Crystals of space group I-4m2 that contain tellurium: mean nearest-neighbour distance, lattice parameter c and formation energy

The following table gives the mean nearest-neighbour distance, lattice parameter c and formation energy of 9 crystals of space group I-4m2 that contain tellurium. The values are results of WC calculations carried out in SIESTA 5.4.2.

```
crystal      mean nearest-neighbour distance (Å)   c (Å)  formation energy (eV/atom)
GeSb2Te4                                    2.98  11.884                      0.0145
GeBiSbTe4                                   3.01  11.992                     -0.0136
GaGeBiTe4                                   2.93  11.554                     -0.0256
GeSb2Te2Se2                                 2.90  11.848                     -0.0456
GeBi2Te2Se2                                 2.94  12.021                     -0.0927
Hg3TeS2                                     2.61  18.029                     -0.2336
Cd3TeS2                                     2.59  18.031                     -0.5114
Zn3TeS2                                     2.41  16.780                     -0.5901
Sc2GeTe2Se2                                 2.78  11.450                     -1.0342
```

- GeSb2Te4 shows the highest formation energy in the table (0.0145 eV/atom), Sc2GeTe2Se2 the lowest (-1.0342 eV/atom).
- Sorting the table by formation energy shows the mean nearest-neighbour distance increasing for the most part.
- The tendency fails for Cd3TeS2 relative to Sc2GeTe2Se2: the formation energy is higher for Cd3TeS2 (-0.5114 eV/atom, as against -1.0342 eV/atom), whereas the mean nearest-neighbour distance is smaller (2.59 Å, as against 2.78 Å).
- Each step down the group gives a higher value of formation energy: Zn3TeS2 -0.5901 eV/atom, Cd3TeS2 -0.5114 eV/atom, Hg3TeS2 -0.2336 eV/atom.